# Computed volume per atom and density for crystals of space group P-1 that contain tantalum

Calculation setup: PBE, code VASP 6.6.1. The table gives volume per atom and density for 7 crystals of space group P-1 that contain tantalum. The average atomic mass column is taken from the chemical formula, not computed.

| crystal | mean atomic mass (u) | volume per atom (Å³) | density (g/cm³) |
|---|---|---|---|
| TaAl2 | 78 | 17.9 | 7.3 |
| TaPbO4 | 75 | 13.7 | 9.2 |
| Ta5W3 | 182 | 17.6 | 17.1 |
| TaSi6 | 50 | 16.1 | 5.2 |
| TaAlO3 | 51 | 10.4 | 8.2 |
| K3TaO3 | 49 | 23.0 | 3.6 |
| Ta | 181 | 18.6 | 16.1 |

- Knowing the volume per atom of a crystal here tells you little about its density.
- For reference: density = mean atomic mass / volume per atom. In u and Å³, the factor 1.6605 converts the result to g/cm³.
- Volume per atom ranges from 10.4 Å³ for TaAlO3 to 23.0 Å³ for K3TaO3.
- With volume per atom at 17.9 Å³ and 17.6 Å³, TaAl2 and Ta5W3 are almost equal there, yet their density differs: 7.3 g/cm³ against 17.1 g/cm³.